Table of distance to the site's neighbours and change in volume per atom across point defects in crystals that contain tellurium

The following table gives calculated distance to the site's neighbours and change in volume per atom for 10 point defects in crystals that contain tellurium. The calculations used PBE+D3(BJ) and were carried out in SIESTA.

```
crystal      crystal structure                                             defect  mean distance to neighbours (Å)  change in volume (%)
Cd3Hg4Te7                  R3m                                            4.76% P                             2.50                -1.769
Zn2CdTe3                  P3m1                                           16.7% As                             2.55                -4.422
CdPbTe2                    R3m                         Zn-doped, cell of 28 atoms                             2.70                -1.345
Ga2In2TeSe3               P3m1                                           8.33% Cl                             2.74                 0.409
MgZn3Te4                 P-43m                                           8.33% Ga                             2.80                 1.409
MgHgTeSe                   R3m                                           14.3% In                             2.81                 0.833
Bi3Te2Se                  P3m1                                              25% S                             2.85                -0.651
Cd4Te3Se                   R3m                                             25% In                             2.90                 5.101
Hg2TeS                   P-4m2  12.5% Br, −0.5% biaxial strain in the (001) plane                             3.00                 1.748
GaInTe2                  P-6m2                                             25% Pb                             3.08                 1.324
```

Sorting by change in volume per atom and by distance to the site's neighbours gives broadly similar orders, since crystals with a larger change in volume per atom tend to have a larger distance to the site's neighbours. A counterexample: MgZn3Te4 with 8.33% Ga (change in volume per atom 1.409 %, distance to the site's neighbours 2.80 Å) and Bi3Te2Se with 25% S (change in volume per atom -0.651 %, distance to the site's neighbours 2.85 Å). The change in volume per atom of MgZn3Te4 with 8.33% Ga is larger, yet its distance to the site's neighbours is smaller. A second exception is Cd4Te3Se with 25% In, which has a larger change in volume per atom than GaInTe2 with 25% Pb (5.101 % against 1.324 %), yet its distance to the site's neighbours is smaller than that of GaInTe2 with 25% Pb (2.90 Å against 3.08 Å). The change in volume per atom spans a range from -4.422 % for Zn2CdTe3 with 16.7% As up to 5.101 % for Cd4Te3Se with 25% In.